Films that contain ruthenium: surface energy, work function and mean nearest-neighbour distance

The values of surface energy, work function and mean nearest-neighbour distance in this table are calculated, not measured. They come from PBEsol runs in GPAW for 9 films that contain ruthenium.

| crystal | crystal structure | film | surface energy (J/m²) | work function (eV) | mean nearest-neighbour distance (Å) |
|---|---|---|---|---|---|
| TiRuO4(110) | I4_1md | 9.3 Å | 1.34 | 6.33 | 1.8579 |
| RuAsP(100) | Pmn2_1 | 7.3 Å | 1.82 | 4.59 | 2.3091 |
| AlCoRu(001) | Cmcm | 10.6 Å | 2.08 | 4.83 | 2.4242 |
| Al3Ru2(101) | I4/mmm | 6.0 Å | 2.73 | 4.09 | 2.4925 |
| AgRu(11-20) | WC type | 8.1 Å | 1.62 | 4.48 | 2.5318 |
| Al2Ru(001) | Fddd | 8.8 Å | 2.11 | 4.58 | 2.5587 |
| PtRu2(001) | Immm | 8.2 Å | 3.60 | 4.36 | 2.5900 |
| IrRu(110) | P4/mmm | 5.7 Å | 3.55 | 5.26 | 2.6200 |
| PtRu(110) | P4/mmm | 9.5 Å | 2.78 | 5.36 | 2.6369 |

In this table, the mean nearest-neighbour distance tends to be larger where the surface energy is higher. AlCoRu(001) and AgRu(11-20) do not fit the tendency. The surface energy is 2.08 J/m² for AlCoRu(001) and 1.62 J/m² for AgRu(11-20). The mean nearest-neighbour distance is 2.4242 Å for AlCoRu(001) and 2.5318 Å for AgRu(11-20), so the mean nearest-neighbour distance of AlCoRu(001) is smaller.